The table below lists the shear modulus, formation energy, bulk modulus and mean nearest-neighbour distance of 8 crystals with the rock-salt structure that contain phosphorus, as calculated with PET-OMat-S in UPET 0.3.1.

| crystal | shear modulus (GPa) | formation energy (eV/atom) | bulk modulus (GPa) | mean nearest-neighbour distance (Å) |
|---|---|---|---|---|
| NbP | 79 | -0.58 | 183.78 | 2.5457 |
| TaP | 73 | -0.41 | 180.20 | 2.5287 |
| ScP | 59 | -1.50 | 91.20 | 2.6605 |
| AlP | 54 | -0.34 | 95.63 | 2.5313 |
| SnP | 41 | 0.00 | 65.79 | 2.7988 |
| LaP | 40 | -1.59 | 69.18 | 3.0261 |
| InP | 35 | 0.02 | 69.82 | 2.7686 |
| GaP | 26 | -0.01 | 93.29 | 2.5809 |

The two properties tend to move in opposite directions: where the bulk modulus is higher, the mean nearest-neighbour distance is usually smaller. The comparison between NbP and TaP departs from this pattern, since NbP has the higher bulk modulus, 183.78 GPa against 180.20 GPa, while its mean nearest-neighbour distance is larger, 2.5457 Å against 2.5287 Å. Looking at the mean nearest-neighbour distance column, LaP stands at the top with 3.0261 Å, whereas TaP, at 2.5287 Å, has the smallest mean nearest-neighbour distance of the table. With one element stepping down its group through AlP 2.5313 Å, GaP 2.5809 Å, InP 2.7686 Å, the mean nearest-neighbour distance rises from each member to the next.